## Calculated outward shift of the neighbours and maximum shift of a host atom of point defects in crystals that contain aluminium

We consider 13 point defects in crystals that contain aluminium. For each of them, outward shift of the neighbours and maximum shift of a host atom were calculated with PBEsol, using VASP.

\begin{tabular}{lrrrr}
\hline
crystal & crystal structure & defect & mean outward shift of neighbours (Å) & max. shift of a host atom (Å) \\
\hline
AlGaSbP & R3m & Sb-on-Al antisite, cell of 28 atoms & 0.282 & 0.830 \\
Al2O3 & C2/m & Al vacancy (6-fold site), cell of 29 atoms & 0.209 & 0.378 \\
YScAlInN4 & P2/m & Y-on-Sc antisite, cell of 32 atoms & 0.067 & 0.078 \\
TiAlRu2 & P4/mmm & Al-on-Ti antisite, cell of 32 atoms & 0.001 & 0.037 \\
AlGa2Sb3 & Imm2 & Ga-on-Al antisite, cell of 30 atoms & -0.016 & 0.016 \\
Hf2Al3 & Fdd2 & Al vacancy (11-fold site), cell of 29 atoms & -0.045 & 0.306 \\
Al3GaO6 & R3 & Al-on-Ga antisite, cell of 40 atoms & -0.052 & 0.065 \\
Al2SiO5 & Pnma & Si-on-Al antisite (6-fold site), cell of 32 atoms & -0.067 & 0.087 \\
InAlSb2 & P3m1 & Al-on-Sb antisite (site 6 of 6), cell of 36 atoms & -0.130 & 0.233 \\
Al3In2As4P & Imm2 & As vacancy (site 1 of 4), cell of 29 atoms & -0.171 & 0.819 \\
Mg4AlSb & R-3m & Sb vacancy, cell of 23 atoms & -0.196 & 0.292 \\
AlGa5P6 & P3m1 & P vacancy (site 5 of 6), cell of 35 atoms & -0.226 & 0.299 \\
Al3SbAs2 & I-4m2 & Sb vacancy, cell of 29 atoms & -0.473 & 0.572 \\
\hline
\end{tabular}

Plotting the maximum shift of a host atom against the outward shift of the neighbours would give a scattered picture. In this table the two show no clear connection.